## Outward shift of the neighbours and maximum shift of a host atom, arsenic vacancies

19 arsenic vacancies. Columns: outward shift of the neighbours and maximum shift of a host atom. Values calculated with PBE, run in VASP.

```
crystal      crystal structure                                                defect  mean outward shift of neighbours (Å)  max. shift of a host atom (Å)
NiAs2O6                  P-31m                          As vacancy, cell of 26 atoms                                  0.12                           0.22
NaCuAs                P6_3/mmc                          As vacancy, cell of 23 atoms                                  0.35                           0.35
Ga2In2AsP3                 R3m                          As vacancy, cell of 31 atoms                                 -0.20                           0.35
Ba2As2Se5                 P2_1            As vacancy (site 1 of 4), cell of 35 atoms                                  0.31                           1.13
In4Sb2AsP                   Pm                          As vacancy, cell of 31 atoms                                 -0.14                           1.03
GaInSbAs                    Pm  As vacancy (next to 3 Ga and 1 In), cell of 31 atoms                                 -0.11                           1.31
AlGa4As4P                  R3m            As vacancy (site 1 of 4), cell of 29 atoms                                 -0.26                           0.29
Ga5As3P2                   R3m            As vacancy (site 2 of 3), cell of 29 atoms                                 -0.25                           0.40
Al2Ga4As3P3                 Cm  As vacancy (next to 2 Al and 2 Ga), cell of 35 atoms                                 -0.19                           0.43
Al4Sb2AsP                  R3m                          As vacancy, cell of 31 atoms                                 -0.30                           1.02
ZrAs                  P6_3/mmc            As vacancy (site 1 of 2), cell of 31 atoms                                 -0.02                           0.09
Al5In2As6P                  Cm            As vacancy (site 2 of 6), cell of 27 atoms                                 -0.15                           0.90
Al2Ga2As3P                  Cm            As vacancy (site 3 of 3), cell of 31 atoms                                 -0.18                           0.70
EuAgAs                P6_3/mmc                          As vacancy, cell of 23 atoms                                 -0.28                           0.28
Al4GaSbAs4                 R3m            As vacancy (site 4 of 4), cell of 29 atoms                                 -0.42                           1.11
Al3GaSb3As                 R3m                          As vacancy, cell of 31 atoms                                 -0.17                           0.91
Al2GaSb2As                  Pm  As vacancy (next to 2 Al and 2 Ga), cell of 23 atoms                                 -0.22                           0.66
Al3Sb2As                 P-4m2                          As vacancy, cell of 23 atoms                                 -0.10                           1.02
AlGa4As5                   R3m            As vacancy (site 4 of 5), cell of 29 atoms                                 -0.19                           0.47
```

The As vacancy in GaInSbAs has the largest maximum shift of a host atom in the table, 1.31 Å. The As vacancy in ZrAs has the smallest, 0.09 Å. No clear relation between maximum shift of a host atom and outward shift of the neighbours in this table. Mean maximum shift of a host atom: 1.01 Å for the 7 crystals that contain antimony, 0.47 Å for the others. The maximum shift of a host atom of the As vacancy in Ba2As2Se5 (1.13 Å) is close to that of the As vacancy in Al4GaSbAs4 (1.11 Å), but their outward shift of the neighbours values are 0.31 Å and -0.42 Å.